The following table holds lattice parameter b, lattice parameter c and volume per atom of 10 crystals of space group Pmc2_1 that contain germanium, as computed with PET-MAD-S 1.6 in UPET. Mean atomic mass needs no calculation. The formula fixes it.

```
crystal   mean atomic mass (u)  b (Å)   c (Å)  volume per atom (Å³)
Y2MgGeSb                 79.30   7.61  7.5660                  24.5
Si3Ge                    39.22   6.70  6.4124                  20.8
ScVSiGe                  49.15   5.05  6.8141                  15.9
Pt2SiGe                 122.72   6.02  5.7685                  15.8
PdPtSiGe                100.55   6.17  5.6886                  15.6
Pd2SiGe                  78.39   6.25  5.6944                  15.5
NiPtSiGe                 88.62   5.96  5.4953                  14.2
NiPdSiGe                 66.46   6.07  5.4593                  14.0
CoNiGe2                  65.72   5.89  5.2685                  13.1
Ni2SiGe                  54.53   5.76  5.2253                  12.6
```

The lattice parameter c is largest for Y2MgGeSb (7.5660 Å) and smallest for Ni2SiGe (5.2253 Å). The volume per atom and the lattice parameter c tend to rise together here: a larger volume per atom usually comes with a larger lattice parameter c.

Si3Ge and ScVSiGe do not fit the tendency. With the larger volume per atom (20.8 Å³ against 15.9 Å³), Si3Ge still has the smaller lattice parameter c (6.4124 Å against 6.8141 Å). The lattice parameter c climbs steadily down the group: Ni2SiGe 5.2253 Å, Pd2SiGe 5.6944 Å, Pt2SiGe 5.7685 Å. Only one element differs between neighbours. Among these crystals, 4 contain nickel. Their lattice parameter c averages 5.3621 Å, while the rest average 6.3240 Å.